**Calculated density of states near the Fermi level, defect formation energy and maximum shift of a host atom of hydrogen interstitials**

For 14 hydrogen interstitials, the density of states near the Fermi level, defect formation energy and maximum shift of a host atom were calculated with r2SCAN, using VASP 6.6.1, and the results are collected in the following table.

| crystal | crystal structure | defect | DOS within 0.4 eV of the Fermi level (states/eV per atom) | defect formation energy (eV) | max. shift of a host atom (Å) |
|---|---|---|---|---|---|
| TiB2 | P6/mmm | H interstitial, cell of 25 atoms | 0.161 | 1.594 | 0.035 |
| LuH2 | fluorite | H interstitial, cell of 25 atoms | 0.165 | −0.236 | 0.053 |
| CrO2 | P4_2/mnm | H interstitial, cell of 25 atoms | 0.245 | −1.091 | 0.240 |
| HfTaC2 | R-3m | H interstitial, cell of 29 atoms | 0.252 | 1.738 | 0.125 |
| NaAg2 | cubic Laves | H interstitial, cell of 25 atoms | 0.261 | 0.460 | 0.088 |
| KSrNbPO6 | F-43m | H interstitial, cell of 41 atoms | 0.328 | 1.780 | 0.378 |
| NbO | Pm-3m | H interstitial, cell of 25 atoms | 0.343 | −0.265 | 0.004 |
| GaIn2Te3 | P-3m1 | H interstitial, cell of 25 atoms | 0.375 | 0.607 | 0.755 |
| SrPt2 | cubic Laves | H interstitial, cell of 25 atoms | 0.507 | 0.293 | 0.134 |
| Sr3AlO | Pm-3m | H interstitial, cell of 41 atoms | 0.588 | −0.693 | 0.087 |
| CrB | Cmcm | H interstitial, cell of 25 atoms | 0.611 | 1.195 | 0.085 |
| CoNi3 | Cu3Au type | H interstitial, cell of 33 atoms | 1.227 | 0.235 | 0.045 |
| Sr | bcc | H interstitial, cell of 33 atoms | 1.394 | −0.809 | 0.220 |
| Pd | P6_3/mmc | H interstitial, cell of 37 atoms | 1.695 | −0.093 | 0.027 |

The defect formation energy ranges from −1.091 eV for the H interstitial in CrO2 to 1.780 eV for the H interstitial in KSrNbPO6. No clear relation between the density of states near the Fermi level and the defect formation energy can be seen in this table.

The defects considered carry no charge, and the atoms added or removed are exchanged with the pure elements.